### Maximum gap near the Fermi level and maximum atomic spin moment of point defects in crystals that contain aluminium

The following table gives calculated values of maximum gap near the Fermi level and maximum atomic spin moment for 6 point defects in crystals that contain aluminium. All calculations used r2SCAN and were run in GPAW 26.7.0.

| crystal | crystal structure | defect | max. gap near the Fermi level (eV) | max. spin moment of an atom (μB) |
|---|---|---|---|---|
| MnAl2O4 | spinel | Cu-doped, cell of 28 atoms | 2.99 | 4.32 |
| AlGaTeS2 | Imm2 | Bi-doped, cell of 30 atoms | 1.06 | 0.30 |
| Al2O3 | R-3 | P-doped, cell of 40 atoms | 2.92 | 0.29 |
| AlF3 | R-3c | Cd-doped, cell of 32 atoms | 7.58 | 0.20 |
| AlN | wurtzite | 6.25% C | 3.67 | 0.20 |
| ScAlInN3 | P3m1 | Zn-doped, cell of 24 atoms | 1.87 | 0.08 |

Knowing the maximum gap near the Fermi level of a crystal in this table says little about its maximum atomic spin moment. Reading down the maximum gap near the Fermi level column, the largest value is that of Cd-doped AlF3, 7.58 eV, and the smallest value is that of Bi-doped AlGaTeS2, 1.06 eV.